This table brings together 11 films that contain antimony and their electron affinity and mean nearest-neighbour distance. The numbers come from PBE calculations run in VASP.

| crystal | crystal structure | film | electron affinity (eV) | mean nearest-neighbour distance (Å) |
|---|---|---|---|---|
| BiSbO4(010) | Cmmm | 3.7 Å | 5.53 | 2.107 |
| Al5Sb2P3(11-20) | R3m | 6.1 Å | 5.00 | 2.424 |
| Al2SbP(11-20) | R3m | 6.2 Å | 5.01 | 2.442 |
| Al4Sb2AsP(11-20) | R3m | 6.3 Å | 4.94 | 2.509 |
| Al2Ga3Sb3As2(11-20) | R3m | 8.5 Å | 3.97 | 2.570 |
| Ga3Sb2As(11-20) | P3m1 | 6.4 Å | 4.51 | 2.585 |
| Al2Ga3Sb5(100) | I-4m2 | 6.6 Å | 4.60 | 2.689 |
| ZnSnSb2(110) | I-42d | 9.0 Å | 4.41 | 2.714 |
| Ga2InSb3(010) | Imm2 | 6.7 Å | 4.49 | 2.721 |
| Li3Sb(110) | Fm-3m | 18.5 Å | 3.01 | 2.762 |
| Ge2Sb2Te5(010) | Cm | 12.2 Å | 4.05 | 2.802 |

As a rule of thumb, the electron affinity tends to be smaller where the mean nearest-neighbour distance is larger. There are exceptions. Ga2InSb3(010) goes against this: its mean nearest-neighbour distance is larger than that of Al2Ga3Sb3As2(11-20) (2.721 Å against 2.570 Å), yet its electron affinity is larger (4.49 eV against 3.97 eV). The mean nearest-neighbour distance ranges from 2.107 Å for BiSbO4(010) up to 2.802 Å for Ge2Sb2Te5(010).